Table of electron affinity, ionisation energy and band gap for films with (10-10) faces that contain tellurium

Here you find calculated electron affinity, ionisation energy and band gap for 10 films with (10-10) faces that contain tellurium. The method is PBE, and the program is GPAW. The crystal structures were relaxed beforehand with another method, PBEsol.

| crystal | crystal structure | film | electron affinity (eV) | ionisation energy (eV) | band gap (eV) |
|---|---|---|---|---|---|
| Zn3Te2O(10-10) | – | 11 Å, O at the surface | 4.33 | 5.00 | 0.674 |
| Cd3TeSe2(10-10) | – | 11 Å, Te at the surface | 4.19 | 5.03 | 0.839 |
| Cd4TeSe3(10-10) | – | 15 Å, Te at the surface | 4.42 | 5.08 | 0.653 |
| ZnTe(10-10) | – | 11 Å, Te at the surface | 3.37 | 5.11 | 1.739 |
| CdTe(10-10) | wurtzite | 15.9 Å | 4.02 | 5.25 | 1.233 |
| Zn3Te2Se(10-10) | – | 11 Å, Se at the surface | 3.79 | 5.38 | 1.593 |
| Zn3Te2S(10-10) | – | 11 Å, S at the surface | 3.95 | 5.39 | 1.442 |
| Zn2TeSe(10-10) | – | 7 Å, Se at the surface | 3.76 | 5.72 | 1.967 |
| Zn2TeS(10-10) | – | 7 Å, S at the surface | 3.98 | 5.90 | 1.921 |
| WTeO6(10-10) | R-3 | 5.9 Å | 6.55 | 8.34 | 1.790 |

As a rule, a larger band gap comes with a higher ionisation energy. There may be exceptions. Not all crystals follow it. ZnTe(10-10) has a larger band gap than Zn3Te2S(10-10), 1.739 eV versus 1.442 eV. Its ionisation energy, however, is lower: 5.11 eV versus 5.39 eV.